### Table of minimum optical phonon frequency, lattice parameter a, maximum zone-centre phonon frequency without LO shift and lattice parameter b for crystals of space group P2 that contain oxygen

For each of 6 crystals of space group P2 that contain oxygen, the table gives minimum optical phonon frequency, lattice parameter a, maximum zone-centre phonon frequency without LO shift and lattice parameter b. The values come from calculations with PET-MAD-S 1.6, carried out in UPET.

\begin{tabular}{lrrrr}
\hline
crystal & min. optical phonon at Γ (cm⁻¹) & a (Å) & max. phonon at Γ, no LO shift (cm⁻¹) & b (Å) \\
\hline
Na6WSnO8 & 75.17 & 5.429 & 767.09 & 6.568 \\
ZnCdW2O8 & 64.00 & 4.845 & 875.60 & 5.821 \\
NaAlMo2O8 & 86.73 & 4.646 & 897.95 & 5.707 \\
AlAuMo2O8 & 69.81 & 4.676 & 815.42 & 5.728 \\
GaCuW2O8 & 90.18 & 4.602 & 824.16 & 5.662 \\
AlCuMo2O8 & 116.34 & 4.528 & 826.14 & 5.590 \\
\hline
\end{tabular}

In this table, the lattice parameter a follows the order of the lattice parameter b exactly.